# Computed change in volume per atom, distance to the site's neighbours and substitution energy of point defects in crystals that contain ruthenium

This data set lists the change in volume per atom, distance to the site's neighbours and substitution energy of 16 point defects in crystals that contain ruthenium, all calculated with PET-OMat-S in UPET.

| crystal | crystal structure | defect | change in volume (%) | mean distance to neighbours (Å) | substitution energy (eV) |
|---|---|---|---|---|---|
| MnRu2Sb | Heusler | Sc-doped, cell of 32 atoms | 0.828 | 2.7453 | -1.826 |
| RuSbAs | Pmn2_1 | P-doped, −1% biaxial strain in the (010) plane, cell of 24 atoms | -0.463 | 2.4552 | -0.238 |
| Ru4Si3Ge | R3 | Ir-doped, cell of 32 atoms | 0.264 | 2.7460 | -0.029 |
| PtRu | P4/mmm | Ir-doped, −1.6% biaxial strain in the (001) plane, cell of 32 atoms | 0.108 | 2.7335 | 0.032 |
| NiRuSi4 | P4/mmm | Pd-doped, cell of 24 atoms | 0.426 | 2.4991 | 0.140 |
| RuTe2 | Pnnm | Fe-doped, cell of 24 atoms | -1.061 | 2.5901 | 0.531 |
| ZrRuP | P-62m | As-doped, cell of 27 atoms | 0.929 | 2.7040 | 0.861 |
| NbAl2Ru | I-4m2 | Cu-doped, cell of 32 atoms | 0.304 | 2.7985 | 0.869 |
| Al6Co5Ru | P4/mmm | Mn-doped, cell of 24 atoms | 0.909 | 2.5255 | 0.911 |
| YRu2Si2 | I4/mmm | Hf-doped, cell of 25 atoms | -1.593 | 3.1963 | 1.053 |
| Ru2B3 | P6_3/mmc | Ni-doped, cell of 40 atoms | -0.569 | 2.1435 | 1.270 |
| RuSb2 | Pnnm | Ag-doped, cell of 24 atoms | 2.212 | 2.7803 | 1.392 |
| AlRu | CsCl type | Li-doped, cell of 32 atoms | -0.322 | 2.6073 | 2.301 |
| Co3Ru2Si5 | P4/mmm | Ga-doped, cell of 40 atoms | 1.723 | 2.6857 | 2.858 |
| TiNbAl2Ru4 | P4/mmm | Hg-doped, cell of 32 atoms | 1.575 | 2.7435 | 3.434 |
| RuSi | CsCl type | Ag-doped, cell of 32 atoms | 1.732 | 2.6257 | 3.735 |

Hf-doped YRu2Si2 has the largest distance to the site's neighbours in this set, 3.1963 Å, while Ni-doped Ru2B3 has the smallest, 2.1435 Å. In this table, the change in volume per atom and the distance to the site's neighbours show no clear relation to each other.

The energies listed are for neutral defects. Atoms added or removed are exchanged with the pure elements.